Crystals of space group P6_3/mmc: elastic constant C33, mean nearest-neighbour distance and bulk modulus

This table contains calculated values of elastic constant C33, mean nearest-neighbour distance and bulk modulus for 14 crystals of space group P6_3/mmc. All calculations were done in UPET 0.3.1 using PET-OMAD-S.

| crystal | C33 (GPa) | mean nearest-neighbour distance (Å) | bulk modulus (GPa) |
|---|---|---|---|
| MoN2 | 852 | 1.60 | 319.36 |
| GaCuO2 | 487 | 1.88 | 162.36 |
| InAuO2 | 326 | 2.07 | 132.20 |
| AlInO3 | 313 | 1.94 | 192.03 |
| KNbO2 | 286 | 2.26 | 142.53 |
| Ti3SiB2 | 244 | 2.28 | 146.37 |
| SrHCl | 87 | 2.60 | 41.21 |
| AlSn2N | 81 | 2.57 | 65.68 |
| NaLiS2 | 66 | 2.42 | 31.70 |
| KZnAs | 44 | 2.79 | 36.09 |
| KZnP | 42 | 2.70 | 38.37 |
| BaLiBi | 37 | 3.13 | 26.95 |
| KCuTe | 34 | 2.89 | 31.00 |
| KZnSb | 31 | 2.96 | 27.44 |

Of all crystals in the table, MoN2 has the highest bulk modulus, at 319.36 GPa. BaLiBi has the lowest, at 26.95 GPa. There is a tendency for the mean nearest-neighbour distance to be smaller in crystals whose bulk modulus is higher. Ti3SiB2 has a higher bulk modulus than InAuO2 (146.37 GPa against 132.20 GPa), but its mean nearest-neighbour distance is larger (2.28 Å against 2.07 Å). In the series KZnP 38.37 GPa, KZnAs 36.09 GPa, KZnSb 27.44 GPa, one element is replaced by the next one down its group, and the bulk modulus decreases at every step. Of the crystals in the table, 3 contain zinc. Their mean bulk modulus is 33.97 GPa, while that of the others is 117.40 GPa.